## Calculated entropy at 298 K and band gap of crystals that contain barium

The table lists 10 crystals that contain barium. For each, it gives the entropy at 298 K and band gap. The values were calculated with PBEsol in Quantum ESPRESSO.

```
crystal	structure	entropy at 298 K (J/(K·mol of atoms))	band gap (eV)
BaSr3	Fm-3m	57	0.000
BaSr	CsCl type	59	0.000
K3Ba	Fm-3m	62	0.000
BaHg	CsCl type	60	0.000
BaCd2P2	P-3m1	37	0.732
BaSrBrN	P2/m	41	1.133
BaS3	P-42_1m	34	1.332
BaCa3S4	Pm-3m	33	1.882
BaSr3O4	Pm-3m	31	2.328
BaSrNbAlO6	F-43m	20	3.060
```

We saw a tendency in the table. Where the entropy at 298 K was higher, the band gap was mostly smaller. The tendency failed for BaSrBrN and BaCd2P2. BaSrBrN had a higher entropy at 298 K (41 J/(K·mol of atoms) against 37 J/(K·mol of atoms)). But its band gap of 1.133 eV was larger than the 0.732 eV of BaCd2P2. Of all the crystals, K3Ba reached the highest entropy at 298 K: 62 J/(K·mol of atoms). BaSrNbAlO6 had the lowest entropy at 298 K: 20 J/(K·mol of atoms).